# Gap between filled and empty levels and maximum atomic spin moment for a set of point defects in crystals that contain potassium

We report here the gap between filled and empty levels and maximum atomic spin moment of 7 point defects in crystals that contain potassium. Each value comes from an HSEsol calculation run in the unnamed plane-wave code. The geometries were taken from an earlier relaxation with r2SCAN.

\begin{tabular}{lrrrr}
\hline
crystal & crystal structure & defect & gap between filled and empty levels (eV) & max. spin moment of an atom (μB) \\
\hline
KNiF3 & cubic perovskite & Ni vacancy, cell of 39 atoms & 0.000 & 1.7 \\
KNaSe & half-Heusler & As-doped, cell of 24 atoms & 0.000 & 0.6 \\
K3NaSe2O8 & P-3m1 & Nb-doped, cell of 42 atoms & 0.000 & 0.6 \\
K2WO4 & C2/m & K vacancy (site 2 of 2), cell of 27 atoms & 0.046 & 0.3 \\
K2CO3 & C2/c & 12.5\% B & 1.558 & 0.2 \\
K2MgZnF6 & Fm-3m & 25\% Tl & 1.324 & 0.2 \\
Rb3KH2F2 & I4/mmm & F vacancy, cell of 31 atoms & 1.107 & 0.0 \\
\hline
\end{tabular}

When the crystals are compared pairwise, the one with the larger gap between filled and empty levels mostly has the smaller maximum atomic spin moment. Against this trend, K2CO3 with 12.5% B has a larger gap between filled and empty levels than the F vacancy in Rb3KH2F2 (1.558 eV versus 1.107 eV), and still the maximum atomic spin moment of K2CO3 with 12.5% B is larger: 0.2 μB against 0.0 μB.